For 9 crystals that contain germanium, the density, elastic constant C33 and Poisson's ratio were calculated with PBE using GPAW 26.7.0, and the results are collected in the following table.

```
crystal     structure  density (g/cm³)  C33 (GPa)  Poisson's ratio
W2Si3Ge          P4mm            10.27      465.9             0.17
Li2AlGaGe2        R3m             3.85      119.8             0.17
WMoSi2Ge2        P4mm             9.18      405.4             0.17
WSiGe            I4mm            10.82      418.0             0.19
Ge2SeS           R-3m             5.00      105.2             0.20
GeTe              R3m             5.96       36.9             0.20
SiGeS4            I-4             2.61       41.1             0.21
CaMoGeO6         P312             4.41      113.2             0.32
GeSnO4          I-4m2             5.66      221.2             0.32
```

On the whole, the elastic constant C33 follows the density, with crystals of higher density mostly showing a higher elastic constant C33. The trend does not hold for every pair. For GeTe the density is 5.96 g/cm³, higher than the 3.85 g/cm³ of Li2AlGaGe2, but the elastic constant C33 of GeTe is 36.9 GPa, which is lower than the 119.8 GPa found for Li2AlGaGe2. Taking the 3 crystals that contain tungsten as one group, their mean elastic constant C33 comes to 429.8 GPa, against 106.2 GPa for all other crystals in the table.